### Computed density and elastic constant C12 of crystals of space group P3m1

We calculate the density and elastic constant C12 of 10 crystals of space group P3m1 with PET-OMat-S, using UPET, and collect the results in the table below.

| crystal | density (g/cm³) | C12 (GPa) |
|---|---|---|
| FeCoPt | 13.102 | 115.1 |
| CdAg2Au | 11.666 | 75.9 |
| WMoSi | 11.203 | 223.5 |
| AlGaIn6N8 | 6.332 | 98.3 |
| LaLuS3 | 5.542 | 69.4 |
| AgGaS2 | 5.158 | 136.2 |
| Al2Ga2SbN3 | 4.981 | 87.3 |
| Mg2HgTe3 | 4.954 | 27.2 |
| Si4GeSnC4 | 4.374 | 61.1 |
| Al4As3P | 3.305 | 45.1 |

Crystals with a higher elastic constant C12 mostly have a higher density as well. AgGaS2 departs from this tendency. Its elastic constant C12 is higher than that of CdAg2Au (136.2 GPa against 75.9 GPa), but its density is lower (5.158 g/cm³ against 11.666 g/cm³).